This file holds band gap and lattice parameter c for 8 crystals of space group P-4m2 that contain sulfur. The values come from PBEsol+D3(BJ) calculations run in GPAW. The mean atomic mass is not a calculated result. It follows from the formula.

| crystal | band gap (eV) | c (Å) | mean atomic mass (u) |
|---|---|---|---|
| Mg2SeS | 2.816 | 5.7207 | 39.91 |
| MgHgS2 | 1.189 | 5.5802 | 72.25 |
| Zn2SeS | 1.674 | 5.4360 | 60.45 |
| CdHgS2 | 0.271 | 5.7831 | 94.28 |
| Cd2SeS | 0.743 | 5.8845 | 83.96 |
| TlCuS2 | 0.000 | 5.4985 | 83.01 |
| ZnHgS2 | 0.572 | 5.6569 | 82.52 |
| Hg2SeS | 0.000 | 5.9665 | 128.05 |

As a rule of thumb, a higher mean atomic mass comes with a larger lattice parameter c in this table. Some crystals do not follow it. The trend does not hold for TlCuS2 and Mg2SeS. Mean atomic mass: 83.01 u for TlCuS2, 39.91 u for Mg2SeS. Lattice parameter c: 5.4985 Å for TlCuS2, 5.7207 Å for Mg2SeS. So TlCuS2 has the higher mean atomic mass, but its lattice parameter c is smaller. The largest lattice parameter c belongs to Hg2SeS (5.9665 Å). The smallest lattice parameter c belongs to Zn2SeS (5.4360 Å).

Expect the PBEsol+D3(BJ) band gaps to be smaller than measured values in most cases.